Crystals of space group P3m1: calculated volume per atom and formation energy

The following table contains calculated volume per atom and formation energy for 9 crystals of space group P3m1. All calculations used PBEsol and were run in Quantum ESPRESSO.

| crystal | volume per atom (Å³) | formation energy (eV/atom) |
|---|---|---|
| TiNb2CN2 | 10.315 | -1.22 |
| Ni5Pt3Si4 | 12.279 | -0.56 |
| BeCd3Se2S2 | 23.616 | -0.60 |
| WMoGeC | 12.766 | 0.00 |
| Ga3InAs4 | 24.040 | -0.25 |
| Ga5InSbAs5 | 24.554 | -0.24 |
| ZrHfMoN3 | 10.976 | -1.41 |
| In3Sb2N | 27.445 | 0.25 |
| TiCu | 13.925 | 0.10 |

Across the table, the formation energy is highest for In3Sb2N (0.25 eV/atom) and lowest for ZrHfMoN3 (-1.41 eV/atom). In most cases, a crystal whose formation energy is higher also has a volume per atom that is larger. A comparison of WMoGeC and BeCd3Se2S2 runs against this tendency. WMoGeC has the higher formation energy of the two (0.00 eV/atom against -0.60 eV/atom), while its volume per atom (12.766 Å³) is smaller than that of BeCd3Se2S2 (23.616 Å³). A comparison of TiCu with Ga3InAs4 gives a further counter-example. Despite its higher formation energy (0.10 eV/atom, against -0.25 eV/atom for Ga3InAs4), TiCu shows a volume per atom of 13.925 Å³, which is smaller than the value of 24.040 Å³ obtained for Ga3InAs4. The 3 crystals that contain indium have a mean formation energy of -0.08 eV/atom, compared with -0.61 eV/atom for the remainder.